Here are 6 films that contain magnesium, each with its electron affinity, band gap and ionisation energy. The numbers come from calculations with vdW-DF-cx, run in SIESTA 5.4.2. Before these calculations, the structures had already been relaxed with PBE.

| crystal | crystal structure | film | electron affinity (eV) | band gap (eV) | ionisation energy (eV) |
|---|---|---|---|---|---|
| MgZn4CdO6(010) | Cm | 10.0 Å | 4.94 | 1.451 | 6.40 |
| Mg4ZnS5(100) | C2/m | 21.2 Å | 3.54 | 1.380 | 4.92 |
| MgZn2Te3(11-20) | P3m1 | 8.9 Å | 3.25 | 2.184 | 5.44 |
| Ca2MgZn3Sb4(10-11) | – | 14 Å, Mg at the surface | 2.76 | 0.559 | 3.32 |
| MgTe(10-10) | P6_3mc | 4.0 Å | 2.66 | 2.922 | 5.58 |
| KMgSb(100) | P4/nmm | 19.4 Å | 2.25 | 1.117 | 3.37 |

Look down the table, and a pattern appears. A larger band gap generally goes with a higher ionisation energy. MgZn2Te3(11-20) and MgZn4CdO6(010) break the pattern. The band gap of MgZn2Te3(11-20), 2.184 eV, is larger than the 1.451 eV of MgZn4CdO6(010). Even so, its ionisation energy is lower: 5.44 eV against 6.40 eV. At the top of the band gap scale sits MgTe(10-10), with 2.922 eV. At the bottom sits Ca2MgZn3Sb4(10-11), with 0.559 eV.